For 11 crystals that contain calcium we calculated the minimum direct gaps with PBEsol in CP2K 2026.2, and the table collects those values. Just so it's clear, the relaxation of the structures was done earlier, with r2SCAN. Unlike the other values, the mean atomic mass doesn't come from a calculation. The formula fixes it.

| crystal | mean atomic mass (u) | minimum direct gap (eV) |
|---|---|---|
| Ca2SiO4 (I4/mmm) | 24.6 | 5.024 |
| CaF2 (P6_3/mmc) | 26.0 | 5.961 |
| SrCaTi2O6 (Fm-3m) | 31.9 | 1.786 |
| CaHfAl2O6 (P4/mmm) | 36.9 | 2.907 |
| Ca2LiReO6 (Fm-3m) | 36.9 | 1.789 |
| BaCaZrTiO6 (P4mm) | 41.2 | 2.036 |
| CaTi2PbO6 (Amm2) | 43.9 | 2.520 |
| BaCaZr2O6 (P4/mmm) | 45.6 | 3.479 |
| CaZn2P2 (P-3m1) | 46.6 | 0.951 |
| CaSn2PbO6 (Pmm2) | 58.1 | 2.146 |
| BaCaHf2O6 (P4/mmm) | 63.0 | 3.990 |

Among these crystals, CaF2 has the largest minimum direct gap, 5.961 eV, while CaZn2P2 has the smallest, 0.951 eV. Knowing the minimum direct gap of a crystal in this table doesn't really tell you much about its mean atomic mass.

It is worth keeping in mind that some of these crystals exist only on paper. The calculations say nothing about whether each one can actually be made.